The table holds calculated band gaps of 14 crystals that contain lead. Method: PBE. Program: VASP. These calculations start from structures relaxed with another method, r2SCAN. The mean atomic mass is not a calculated result. It follows from the formula.

| crystal | structure | mean atomic mass (u) | band gap (eV) |
|---|---|---|---|
| Ba2TiPbO6 | P4/mmm | 63 | 0.806 |
| HfTi2Pb3O9 | Cmmm | 69 | 2.091 |
| SnPbO3 | Cmcm | 75 | 2.011 |
| Zr2HfPb3O9 | Cmmm | 75 | 2.421 |
| Zr2Pb3O7 | I4/mmm | 76 | 2.098 |
| Hf3SnPb2O9 | P-3m1 | 81 | 2.204 |
| In2Pb3O6 | I4/mmm | 86 | 1.362 |
| Au2PbO4 | I4_1/a | 95 | 0.458 |
| Si5Pb3 | Pmm2 | 95 | 0.000 |
| Cs2PbI5Br | I4mm | 132 | 0.000 |
| K2Pb3Bi | R-3m | 151 | 0.000 |
| Rb2Pb3Bi | R-3m | 167 | 0.000 |
| Cs2Pb3Bi | R-3m | 183 | 0.000 |
| AgAuPb3 | C2 | 185 | 0.000 |

Sorted by mean atomic mass, the crystals show a mostly falling band gap. A crystal with a higher mean atomic mass usually has a smaller band gap. Compare Hf3SnPb2O9 and Ba2TiPbO6. For Hf3SnPb2O9, the mean atomic mass is 81 u, for Ba2TiPbO6 it is 63 u. So the mean atomic mass of Hf3SnPb2O9 is higher. But the band gap of Hf3SnPb2O9, 2.204 eV, is larger than that of Ba2TiPbO6, 0.806 eV. Split the table by whether the crystals contain oxygen. The 8 that do have a mean band gap of 1.681 eV. The others have a mean of 0.000 eV.